We calculated the minimum direct gaps of 10 crystals of space group Immm with PBE, using FLEUR MaX-R8.1. The results are shown in the table below. The column with the mean atomic mass is different from the others, because it depends only on the formula and not on any calculation.

```
crystal    minimum direct gap (eV)  mean atomic mass (u)
Lu2In3N5                     0.355                    76
Ga2InN3                      0.387                    49
Sr2PdO3                      0.501                    55
Rb2NiTe2                     0.636                    97
Hf2GeSnO8                    1.859                    56
YAl4N5                       1.874                    27
Na2PtO2                      1.956                    55
Al2InN3                      2.408                    35
Al2GaN3                      2.669                    28
Cs3BrCl2                     4.471                    92
```

The crystal with the largest minimum direct gap is Cs3BrCl2 (4.471 eV), and the one with the smallest minimum direct gap is Lu2In3N5 (0.355 eV). The mean atomic mass and the minimum direct gap show no clear connection in these results.